### Computed minimum direct gap, mean nearest-neighbour distance, ionisation energy and electron affinity for a set of sheets that contain zirconium

Calculated values of minimum direct gap, mean nearest-neighbour distance, ionisation energy and electron affinity are reported here for 9 sheets that contain zirconium. They were obtained with GPAW 26.7.0 at the LDA level.

```
crystal                  form  minimum direct gap (eV)  mean nearest-neighbour distance (Å)  ionisation energy (eV)  electron affinity (eV)
ZrI2             single layer                      0.5                                2.882                   4.291                   3.863
ZrCl2            single layer                      0.6                                2.564                   4.672                   4.123
ZrHfSeS3         single layer                      0.7                                2.532                   6.090                   5.534
ZrSn2Se6         single layer                      0.7                                2.665                   5.958                   5.795
Zr2PtSe6         single layer                      0.9                                2.555                   5.428                   4.888
ZrHfS4           single layer                      1.0                                2.513                   6.447                   5.521
Zr2HfSe6         single layer                      1.1                                2.637                   5.624                   5.352
ZrS2      parallel, S over Zr                      1.5                                2.528                   6.452                   5.693
ZrHfI2N2         single layer                      1.9                                2.420                   5.127                   4.446
```

Across the table, the minimum direct gap is largest for ZrHfI2N2 (1.9 eV) and smallest for ZrI2 (0.5 eV). On the whole, the mean nearest-neighbour distance tends to be smaller where the minimum direct gap is larger. The trend does not hold for Zr2HfSe6 and ZrHfSeS3. The minimum direct gap is larger for Zr2HfSe6 (1.1 eV) than for ZrHfSeS3 (0.7 eV), but the mean nearest-neighbour distance of Zr2HfSe6, 2.637 Å, is larger than the 2.532 Å of ZrHfSeS3.